For 13 crystals of three elements, the table gives the volume per atom and density. These are calculated values, obtained with PBEsol in VASP 6.6.1. Note that the mean atomic mass comes from the formula alone, not from the calculations.

| crystal | mean atomic mass (u) | volume per atom (Å³) | density (g/cm³) |
|---|---|---|---|
| CuPb2H6 (I4/mmm) | 53.78 | 10.503 | 8.5 |
| ZrSiO4 (P2_1/m) | 30.55 | 10.744 | 4.7 |
| Ti3Co8Mo (R3m) | 59.25 | 11.650 | 8.4 |
| Fe2CoPd (P3m1) | 69.26 | 12.156 | 9.5 |
| Hf3Ti3C4 (P3m1) | 72.71 | 13.483 | 9.0 |
| TaSnC2 (P3m1) | 80.92 | 14.849 | 9.0 |
| GaCuPt (half-Heusler) | 109.45 | 15.455 | 11.8 |
| In4Ni3Au (P3m1) | 104.04 | 17.566 | 9.8 |
| Sn2PbO3 (P2_1/m) | 82.10 | 18.198 | 7.5 |
| CuAuSn2 (R3) | 124.48 | 20.466 | 10.1 |
| Ca3SnSe4 (Pm-3m) | 69.35 | 25.661 | 4.5 |
| Al5GaSb6 (P-4m2) | 77.93 | 29.220 | 4.4 |
| Mg2Cd3Te5 (I-4m2) | 102.38 | 33.880 | 5.0 |

As a rule, the mean atomic mass is higher where the volume per atom is larger, with some exceptions. One exception is Al5GaSb6, with a volume per atom of 29.220 Å³ and a mean atomic mass of 77.93 u, compared with GaCuPt, with a volume per atom of 15.455 Å³ and a mean atomic mass of 109.45 u. Its volume per atom is larger, but its mean atomic mass is lower. Comparing Ca3SnSe4 with TaSnC2 gives a further exception. The volume per atom is larger for Ca3SnSe4 (25.661 Å³ against 14.849 Å³), but the mean atomic mass of Ca3SnSe4 is lower (69.35 u against 80.92 u).